## Calculated distance to the site's neighbours, change in volume per atom and density of states near the Fermi level of point defects in crystals that contain nitrogen

Calculated distance to the site's neighbours, change in volume per atom and density of states near the Fermi level are tabulated for 14 point defects in crystals that contain nitrogen. Calculations were done with r2SCAN in VASP.

| crystal | crystal structure | defect | mean distance to neighbours (Å) | change in volume (%) | DOS within 0.4 eV of the Fermi level (states/eV per atom) |
|---|---|---|---|---|---|
| La3InN | Pm-3m | 25% C | 2.5896 | 1.5 | 0.5 |
| Hf4N3 | I4/mmm | 25% Bi | 2.5890 | 12.2 | 0.4 |
| ZrHf4N5 | I4/m | 6.67% Cl | 2.5223 | 3.3 | 0.3 |
| ZrTiCN | R3m | Se-doped, cell of 28 atoms | 2.4967 | 5.1 | 0.3 |
| Ca2N | R-3m | 25% C | 2.4818 | 5.2 | 0.4 |
| Zr3HfN4 | Pm-3m | S-doped, cell of 64 atoms | 2.4730 | 1.6 | 0.3 |
| Zr6CN5 | P2/m | O-doped, cell of 24 atoms | 2.3637 | 0.0 | 0.3 |
| TaWN2 | P-6m2 | 12.5% O | 2.2903 | 1.4 | 0.4 |
| HfTi3N4 | Cmmm | 12.5% O | 2.2691 | 0.7 | 0.4 |
| Zr2Hf3N5 | Immm | 10% C | 2.2567 | 0.9 | 0.3 |
| Hf2CN | Pm | 16.7% V | 2.2543 | -3.5 | 0.3 |
| Zr4Ti4N5 | P-4m2 | 10% C | 2.2186 | 0.7 | 0.6 |
| Ti3Mo5N8 | Pmm2 | 6.25% H | 2.2162 | 0.2 | 0.3 |
| MoN | P6_3/mmc | 25% Zn | 2.1885 | -0.6 | 0.3 |

A tendency is seen: as the distance to the site's neighbours rises, the change in volume per atom mostly rises with it. Against this trend, the change in volume per atom of La3InN with 25% C (1.5 %) is smaller than that of Ca2N with 25% C (5.2 %), even though the distance to the site's neighbours of La3InN with 25% C (2.5896 Å) is larger than that of Ca2N with 25% C (2.4818 Å). The distance to the site's neighbours ranges from 2.1885 Å for MoN with 25% Zn to 2.5896 Å for La3InN with 25% C. The distance to the site's neighbours of La3InN with 25% C (2.5896 Å) is close to that of Hf4N3 with 25% Bi (2.5890 Å). Their change in volume per atom, however, is 1.5 % and 12.2 % respectively.